### Crystals of space group Fmmm: volumes per atom

We calculate the volumes per atom of 10 crystals of space group Fmmm with PBE in the unnamed plane-wave code and collect the values in the table below. Unlike the other columns, the mean atomic mass follows directly from the formula.

| crystal | volume per atom (Å³) | mean atomic mass (u) |
|---|---|---|
| Cr | 12.05 | 52.00 |
| Rb | 93.47 | 85.47 |
| Mg | 22.96 | 24.30 |
| Si3F2 | 20.14 | 24.45 |
| Ni | 11.98 | 58.69 |
| Ta4Al | 17.80 | 150.16 |
| Pb | 35.10 | 207.20 |
| Ta3W2 | 17.27 | 182.11 |
| W | 16.14 | 183.84 |
| Ti | 18.68 | 47.87 |

Knowing the volume per atom tells us little about the mean atomic mass here. The volume per atom ranges from 11.98 Å³ for Ni to 93.47 Å³ for Rb.